Calculated maximum zone-centre phonon frequency without LO shift, refractive index and minimum optical phonon frequency for crystals that contain magnesium

The values of maximum zone-centre phonon frequency without LO shift, refractive index and minimum optical phonon frequency shown here for 9 crystals that contain magnesium come from PBE calculations carried out in VASP. The mean atomic mass was worked out from the formula of each crystal, not from the calculations.

```json
[
  {"crystal": "CaMg2Sb2", "structure": "P-3m1", "max. phonon at Γ, no LO shift (cm⁻¹)": 240.5, "mean atomic mass (u)": 66.44, "long-wavelength refractive index": 3.3, "min. optical phonon at Γ (cm⁻¹)": 75},
  {"crystal": "MgCdS2", "structure": "R-3m", "max. phonon at Γ, no LO shift (cm⁻¹)": 272.9, "mean atomic mass (u)": 50.21, "long-wavelength refractive index": 2.6, "min. optical phonon at Γ (cm⁻¹)": 107},
  {"crystal": "CsMgF3", "structure": "cubic perovskite", "max. phonon at Γ, no LO shift (cm⁻¹)": 293.2, "mean atomic mass (u)": 42.84, "long-wavelength refractive index": 1.6, "min. optical phonon at Γ (cm⁻¹)": 144},
  {"crystal": "MgGeP2", "structure": "I-42d", "max. phonon at Γ, no LO shift (cm⁻¹)": 372.0, "mean atomic mass (u)": 39.72, "long-wavelength refractive index": 3.1, "min. optical phonon at Γ (cm⁻¹)": 106},
  {"crystal": "MgO", "structure": "wurtzite", "max. phonon at Γ, no LO shift (cm⁻¹)": 522.2, "mean atomic mass (u)": 20.15, "long-wavelength refractive index": 1.7, "min. optical phonon at Γ (cm⁻¹)": 187},
  {"crystal": "MgSnO2", "structure": "P4/nmm", "max. phonon at Γ, no LO shift (cm⁻¹)": 540.1, "mean atomic mass (u)": 43.75, "long-wavelength refractive index": 2.5, "min. optical phonon at Γ (cm⁻¹)": 24},
  {"crystal": "Mg2SiO4", "structure": "spinel", "max. phonon at Γ, no LO shift (cm⁻¹)": 793.6, "mean atomic mass (u)": 20.10, "long-wavelength refractive index": 1.7, "min. optical phonon at Γ (cm⁻¹)": 196},
  {"crystal": "Mg2TaAlO6", "structure": "P4/mmm", "max. phonon at Γ, no LO shift (cm⁻¹)": 820.1, "mean atomic mass (u)": 35.25, "long-wavelength refractive index": 2.1, "min. optical phonon at Γ (cm⁻¹)": -191},
  {"crystal": "Mg2ZrTiO6", "structure": "Amm2", "max. phonon at Γ, no LO shift (cm⁻¹)": 865.4, "mean atomic mass (u)": 28.37, "long-wavelength refractive index": 1.9, "min. optical phonon at Γ (cm⁻¹)": -103}
]
```

Broadly speaking, crystals whose mean atomic mass is higher mostly have a higher refractive index too. One exception is CsMgF3 against Mg2ZrTiO6: CsMgF3 has the higher mean atomic mass (42.84 u against 28.37 u), yet its refractive index is lower, at 1.6 compared with 1.9. The refractive index is highest for CaMg2Sb2 and lowest for CsMgF3, at 3.3 and 1.6 respectively. Averaged over the 5 entries that contain oxygen, the refractive index comes to 2.0, against 2.6 for the remaining crystals.

Where a phonon frequency in the table is negative, it is really imaginary, so the structure in question is not stable in this form.